### Formation energy and mean nearest-neighbour distance in crystals that contain silicon, calculated values

Calculated data: formation energy and mean nearest-neighbour distance of 17 crystals that contain silicon. Method: r2SCAN. Program: GPAW. Mean atomic mass does not depend on the calculations. The formula fixes it.

| crystal | mean atomic mass (u) | formation energy (eV/atom) | mean nearest-neighbour distance (Å) |
|---|---|---|---|
| ZnIn2SiO6 (P-6m2) | 41.91 | −1.859 | 1.898 |
| CdCu2SiO4 (Pmn2_1) | 41.45 | −1.478 | 1.798 |
| PtRuSiGe (Pmn2_1) | 99.22 | −0.553 | 2.446 |
| Pt4SiGe3 (Pm) | 128.29 | −0.527 | 2.463 |
| NiSi (Pnma) | 43.39 | −0.468 | 2.267 |
| HfTi3Si2Ge2 (Pmmm) | 65.44 | −0.463 | 2.631 |
| V10Si3Ge3 (P-62m) | 50.72 | −0.463 | 2.446 |
| Hf2Si3Ge (C2) | 85.64 | −0.457 | 2.650 |
| WMo3Si8 (C2/m) | 58.03 | −0.423 | 2.588 |
| Ni4SiGe (P-6m2) | 55.91 | −0.338 | 2.329 |
| Ta2SiGe3 (C2) | 101.31 | −0.211 | 2.587 |
| CoNiPt2Si2 (R3m) | 93.99 | −0.125 | 2.291 |
| WSiGe (Cmcm) | 94.85 | −0.072 | 2.627 |
| Si5Ge5Sn2 (Cm) | 61.75 | 0.091 | 2.447 |
| SiGe (Iba2) | 50.36 | 0.197 | 2.373 |
| Si3Ge2Sn3 (P1) | 73.21 | 0.284 | 2.497 |
| Si2C (C222_1) | 22.73 | 0.409 | 1.934 |

A larger mean nearest-neighbour distance mostly goes with a higher mean atomic mass in this table. An example that breaks the trend is WMo3Si8, whose mean nearest-neighbour distance of 2.588 Å is larger than the 2.446 Å of PtRuSiGe, but whose mean atomic mass of 58.03 u is lower than the 99.22 u of PtRuSiGe. For mean nearest-neighbour distance, the top value is 2.650 Å, for Hf2Si3Ge. The bottom value is 1.798 Å, for CdCu2SiO4. Similar mean nearest-neighbour distance does not mean similar mean atomic mass here. WMo3Si8 and Ta2SiGe3 have 2.588 Å and 2.587 Å, but 58.03 u and 101.31 u.